Table entries give the outward shift of the neighbours and maximum atomic spin moment for 10 indium vacancies. These values come from PBE calculations carried out in VASP 6.6.1.

| crystal | crystal structure | defect | mean outward shift of neighbours (Å) | max. spin moment of an atom (μB) |
|---|---|---|---|---|
| Y2GaInN4 | P-42m | In vacancy, cell of 31 atoms | 0.32 | 0.374 |
| AlGaInN3 | P3m1 | In vacancy (site 2 of 2), cell of 35 atoms | 0.07 | 0.503 |
| AlGa2InO6 | R3 | In vacancy, cell of 39 atoms | 0.10 | 0.423 |
| Sc3InO6 | R3 | In vacancy, cell of 39 atoms | 0.21 | 0.453 |
| AlGaIn2O6 | P-6m2 | In vacancy, cell of 29 atoms | 0.25 | 0.299 |
| AlInS3 | R-3 | In vacancy, cell of 29 atoms | 0.02 | 0.336 |
| GaIn4P5 | R3m | In vacancy (site 4 of 4), cell of 29 atoms | −0.22 | 0.120 |
| GaIn3O6 | R3 | In vacancy (site 2 of 3), cell of 39 atoms | 0.18 | 0.432 |
| AlInO3 | R32 | In vacancy, cell of 39 atoms | 0.14 | 0.393 |
| InN | zinc blende | In vacancy, cell of 31 atoms | 0.26 | 0.432 |

The outward shift of the neighbours ranges from −0.22 Å for the In vacancy in GaIn4P5 to 0.32 Å for the In vacancy in Y2GaInN4. There is no discernible relation between the outward shift of the neighbours and the maximum atomic spin moment in these data.